Crystals that contain sulfur: calculated Young's modulus and elastic constant C11

This table gives Young's modulus and elastic constant C11 for 12 crystals that contain sulfur. The values are not measured. They were calculated with PET-OMAD-S, using UPET.

| crystal | structure | Young's modulus (GPa) | C11 (GPa) |
|---|---|---|---|
| Al2CS | R3m | 153 | 219 |
| In2CS | P3m1 | 84 | 132 |
| SnS | rock salt | 66 | 150 |
| Sn2PbSe2S | P3m1 | 61 | 85 |
| MgSc2S4 | spinel | 61 | 90 |
| LuBS3 | R-3c | 61 | 107 |
| RbLiS | P4/nmm | 43 | 57 |
| MgHgS2 | P6_3mc | 42 | 80 |
| MgHgS2 | P3m1 | 41 | 79 |
| Cd4Hg4TeSe4S3 | R3m | 37 | 76 |
| Cu4TeSeS2 | R3m | 34 | 98 |
| K3SbS3 | R3c | 26 | 41 |

Among these crystals, the elastic constant C11 ranges from 41 GPa for K3SbS3 to 219 GPa for Al2CS. The table shows a tendency for the elastic constant C11 to increase with the Young's modulus. Some crystals do not fit this tendency. Compare RbLiS and Cu4TeSeS2. RbLiS has the higher Young's modulus, 43 GPa against 34 GPa. Its elastic constant C11, however, is lower: 57 GPa against 98 GPa.